Results for films with (001) faces: work function and density of states near the Fermi level

The table lists 19 films with (001) faces with their work function and density of states near the Fermi level. All values were calculated with RPBE in SIESTA 5.4.2. Relaxation of the structures was done earlier, with PBEsol.

```
crystal        crystal structure                     film  work function (eV)  DOS within 0.2 eV of the Fermi level (states/eV per atom)
CoNiRu(001)               P2_1/m                   12.3 Å                4.85                                                      1.615
CoIr(001)                   C2/m                   12.9 Å                4.41                                                      1.446
Mn2Fe3(001)                 Fmmm                    9.9 Å                4.47                                                      1.337
TiSi(001)                   Pnma                    5.0 Å                3.96                                                      1.207
Ta6Mo(001)                  C2/m                   14.5 Å                3.15                                                      1.055
W3Si4As2(001)                  –  12 Å, As at the surface                4.68                                                      0.684
Ta2NbSi6(001)               C222                   13.1 Å                3.89                                                      0.655
CoCu5(001)                  P2/m                   18.5 Å                4.68                                                      0.648
Al4Ni3(001)                 C2/m                    4.5 Å                4.01                                                      0.605
W3Si4Ge2(001)                  –  12 Å, Ge at the surface                4.23                                                      0.604
NiSi(001)                   Pnma                    5.5 Å                4.02                                                      0.582
RuO2(001)                   Pa-3                    4.8 Å                4.86                                                      0.572
WSi2(001)                      –  12 Å, Si at the surface                4.34                                                      0.494
NiGe(001)                   Pnma                    8.6 Å                4.18                                                      0.483
PtGe2(001)                  Pnnm                   11.7 Å                4.29                                                      0.472
PtBi2(001)                  Pa-3                   13.4 Å                3.66                                                      0.397
PdPtSiGe(001)             P2_1/m                   12.2 Å                4.28                                                      0.335
PtSi(001)                   Pnma                   11.9 Å                4.55                                                      0.319
CoNi2Si6(001)               Immm                   17.0 Å                4.58                                                      0.167
```

In this table, the work function and the density of states near the Fermi level show no clear relation. The mean density of states near the Fermi level is 0.381 states/eV per atom for the 4 crystals that contain platinum, and 0.810 states/eV per atom for the others. TiSi(001) and Al4Ni3(001) have nearly the same work function, 3.96 eV and 4.01 eV. Their densities of states near the Fermi level differ clearly, with 1.207 states/eV per atom against 0.605 states/eV per atom.